**Crystals of four elements and their calculated density of states near the Fermi level, formation energy and mean nearest-neighbour distance**

Calculated values of density of states near the Fermi level, formation energy and mean nearest-neighbour distance are given below for 9 crystals of four elements. All were obtained with PBE using CP2K. Such calculations give no indication of whether every one of these crystals can be made, and some of them exist only on paper.

| crystal | DOS within 0.2 eV of the Fermi level (states/eV per atom) | formation energy (eV/atom) | mean nearest-neighbour distance (Å) |
|---|---|---|---|
| La2AlPtSi2 (Imm2) | 0.6 | -0.88 | 2.714 |
| ScTaZnRe (F-43m) | 0.6 | -0.15 | 2.797 |
| La2AlPtSn2 (Imm2) | 0.7 | -0.73 | 2.895 |
| Ta2WCN2 (P-6m2) | 0.3 | -0.69 | 2.194 |
| Ni3RuSi2Ge2 (Pm) | 0.3 | -0.38 | 2.359 |
| Zn2GaInNi4 (Pmmm) | 0.6 | -0.19 | 2.539 |
| Ni3PdSi2Sn2 (Pm) | 0.5 | -0.30 | 2.394 |
| TaWSi2Ge2 (C2) | 0.4 | -0.07 | 2.569 |
| ZnSi2GeP4 (I-4) | 0.2 | -0.10 | 2.313 |

Where the density of states near the Fermi level is higher, the mean nearest-neighbour distance is, as a rule, larger too. An exception is formed by Ta2WCN2 and ZnSi2GeP4: the density of states near the Fermi level of Ta2WCN2 (0.3 states/eV per atom) is higher than that of ZnSi2GeP4 (0.2 states/eV per atom), yet its mean nearest-neighbour distance (2.194 Å) is smaller than that of ZnSi2GeP4 (2.313 Å). Among the crystals listed, La2AlPtSn2 has the highest density of states near the Fermi level, at 0.7 states/eV per atom, and ZnSi2GeP4 the lowest, at 0.2 states/eV per atom. The 3 crystals that contain germanium have a mean density of states near the Fermi level of 0.3 states/eV per atom, the others one of 0.5 states/eV per atom.